Single layers: calculated mean nearest-neighbour distance and band gap

This table gives the mean nearest-neighbour distance and band gap for 7 single layers. The values come from calculations with LDA, done in SIESTA.

```
crystal    mean nearest-neighbour distance (Å)  band gap (eV)
RbI                                     3.5197            4.3
InI                                     3.1612            2.0
InSb3Te6                                2.9717            0.2
NbSnSe2S2                               2.5129            0.0
TaSnSe2S2                               2.5067            0.0
Ga4Te2SeS                               2.4529            1.6
VSnSe2S2                                2.4254            0.0
```

As a tendency, the band gap is larger in crystals whose mean nearest-neighbour distance is larger. This does not hold for every pair. NbSnSe2S2 does not fit the pattern when set beside Ga4Te2SeS. Its mean nearest-neighbour distance is larger (2.5129 Å against 2.4529 Å). Its band gap is smaller (0.0 eV against 1.6 eV). The band gap averages 0.0 eV over the 3 crystals that contain tin. Over the rest it averages 2.0 eV.